Below are 8 point defects in crystals that contain sulfur with their maximum shift of a host atom and gap between filled and empty levels, calculated with PBE using CP2K.

<table>
<tr><th>crystal</th><th>crystal structure</th><th>defect</th><th>max. shift of a host atom (Å)</th><th>gap between filled and empty levels (eV)</th></tr>
<tr><td>Hg3Te2S</td><td>P3m1</td><td>Hg-on-S antisite, cell of 24 atoms</td><td>0.6</td><td>0.18</td></tr>
<tr><td>Hg5Te2S3</td><td>R3m</td><td>S vacancy (site 2 of 3), cell of 29 atoms</td><td>2.3</td><td>0.00</td></tr>
<tr><td>Zr2HfS6</td><td>–</td><td>Zr vacancy, sheet, cell of 26 atoms</td><td>2.0</td><td>1.41</td></tr>
<tr><td>Pb4TeSeS2</td><td>R3m</td><td>S vacancy (site 2 of 2), −2% biaxial strain in the (0001) plane, cell of 31 atoms</td><td>0.1</td><td>0.00</td></tr>
<tr><td>HfTiSn2S8</td><td>C2/m</td><td>Hf-on-Sn antisite, cell of 24 atoms</td><td>0.1</td><td>0.04</td></tr>
<tr><td>ZnCo2S4</td><td>spinel</td><td>Co vacancy, cell of 27 atoms</td><td>0.1</td><td>0.00</td></tr>
<tr><td>W2MoS6</td><td>–</td><td>Mo vacancy, sheet, cell of 35 atoms</td><td>0.1</td><td>0.24</td></tr>
<tr><td>PtS</td><td>P4_2/mmc</td><td>S-on-Pt antisite, −1% biaxial strain in the (001) plane, cell of 32 atoms</td><td>0.0</td><td>0.26</td></tr>
</table>

Of all entries, the S vacancy in Hg5Te2S3 has the largest maximum shift of a host atom (2.3 Å) and the S-on-Pt antisite in PtS the smallest maximum shift of a host atom (0.0 Å). There is no obvious link between the gap between filled and empty levels and the maximum shift of a host atom here.